Computed substitution energy and density of states near the Fermi level for vanadium-doped crystals

The values in the table below are the substitution energy and density of states near the Fermi level of 15 vanadium-doped crystals, calculated with PBEsol using VASP.

| crystal | crystal structure | defect | substitution energy (eV) | DOS within 0.4 eV of the Fermi level (states/eV per atom) |
|---|---|---|---|---|
| ZrHfTiN3 | P3m1 | V-doped, +3% biaxial strain in the (0001) plane, cell of 24 atoms | 1.7 | 0.385 |
| Zr3O | P6_322 | V-doped, cell of 24 atoms | 1.2 | 0.716 |
| NbC | rock salt | V-doped, cell of 32 atoms | 0.6 | 0.382 |
| TaNbC2 | R-3m | V-doped, cell of 28 atoms | 0.5 | 0.347 |
| ZrTi5 | P-6m2 | V-doped, cell of 24 atoms | 0.4 | 1.269 |
| ZrTaNb2N4 | P3m1 | V-doped, cell of 32 atoms | 0.4 | 0.274 |
| WMo2C3 | P-6m2 | V-doped, cell of 24 atoms | 0.1 | 0.261 |
| TaNbN | P3m1 | V-doped, cell of 27 atoms | 0.1 | 0.439 |
| Ta3WN4 | P-6m2 | V-doped, cell of 32 atoms | 0.0 | 0.279 |
| TiTa4Mo5 | P4/mmm | V-doped, cell of 40 atoms | 0.0 | 0.878 |
| W | Pm-3n | V-doped, cell of 32 atoms | -0.1 | 0.438 |
| WMo | Pmm2 | V-doped, cell of 32 atoms | -0.5 | 0.539 |
| TiMoN2 | C2/m | V-doped, cell of 32 atoms | -1.0 | 0.383 |
| WN | P6_3mc | V-doped, cell of 32 atoms | -1.9 | 0.419 |
| Sr2RuSnO6 | I4/m | V-doped, cell of 40 atoms | -4.8 | 0.365 |

- The substitution energy and the density of states near the Fermi level do not seem to be connected in any obvious way here.
- V-doped ZrTi5 comes out with the highest density of states near the Fermi level in the table (1.269 states/eV per atom), and V-doped WMo2C3 with the lowest density of states near the Fermi level (0.261 states/eV per atom).
- Averaged over the 4 crystals that contain titanium, the density of states near the Fermi level is 0.729 states/eV per atom, compared with 0.405 states/eV per atom for the rest.

These are neutral defects, and their energies assume the atoms are exchanged with the pure elements.